This table collects calculated distance to the site's neighbours and density of states near the Fermi level for 11 point defects in crystals that contain lanthanum. All values come from PBEsol calculations carried out in GPAW.

```
crystal,crystal structure,defect,mean distance to neighbours (Å),DOS within 0.4 eV of the Fermi level (states/eV per atom)
LaB6,Pm-3m,8.33% Al,2.026,0.15
LaRhSi3,I4mm,16.7% Ga,2.642,0.33
LaRhGe3,I4mm,16.7% Sb,2.536,0.33
LaCrGe3,P6_3/mmc,25% Sr,3.154,0.35
LaRh2B2C,I4/mmm,"Lu-doped, cell of 30 atoms",2.589,0.36
La3Al11,Immm,"Sn-doped, cell of 28 atoms",3.138,0.41
LaPt2Si2,P4/nmm,25% Pd,2.489,0.48
LaS,rock salt,3.7% Se,2.971,0.50
LaRu3SiGe,P-6c2,16.7% As,2.452,0.80
LaCo2P2,I4/mmm,10% Cl,2.418,0.82
Li3LaMn2,P6/mmm,"Lu-doped, cell of 36 atoms",2.922,0.82
```

No consistent connection between the density of states near the Fermi level and the distance to the site's neighbours can be seen among these crystals. Crystals that contain rhodium, 3 in number, show a mean density of states near the Fermi level of 0.34 states/eV per atom, compared with 0.54 states/eV per atom for the rest.